# Computed lattice parameter a and formation energy for crystals of space group P4mm that contain oxygen

We calculated the lattice parameter a and formation energy of 14 crystals of space group P4mm that contain oxygen using rev-vdW-DF2 as implemented in VASP, and the results are collected in the following table. The mean atomic mass requires no calculation, as it is fixed by the chemical formula.

| crystal | a (Å) | mean atomic mass (u) | formation energy (eV/atom) |
|---|---|---|---|
| Cr2SiPbO6 | 3.68 | 44 | −1.62 |
| NiSbO3 | 3.70 | 46 | −1.06 |
| Cr2GePbO6 | 3.70 | 48 | −1.66 |
| LaFeO3 | 3.83 | 49 | −2.57 |
| GeSnCl2O2 | 3.63 | 49 | −1.12 |
| Mg3Sn5O8 | 3.91 | 50 | −1.82 |
| Cr2SnPbO6 | 3.73 | 53 | −1.71 |
| CaCdSnO3 | 4.12 | 53 | −1.69 |
| CuGe2Sn3O6 | 3.77 | 55 | −1.20 |
| CdCuSnO3 | 3.84 | 57 | −0.93 |
| MgSn5O6 | 3.87 | 59 | −1.61 |
| ZnCdSn2O4 | 4.01 | 60 | −1.14 |
| CuSn5O6 | 3.84 | 63 | −1.29 |
| CdSn5O6 | 3.90 | 67 | −1.32 |

Of all entries, CaCdSnO3 shows the largest lattice parameter a, 4.12 Å, and GeSnCl2O2 the smallest, 3.63 Å. In general, a larger lattice parameter a goes along with a higher mean atomic mass in this set. For CaCdSnO3 and CuSn5O6 the tendency does not hold. With 4.12 Å, the lattice parameter a of CaCdSnO3 is larger than the 3.84 Å of CuSn5O6, yet its mean atomic mass, 53 u, is lower than 63 u.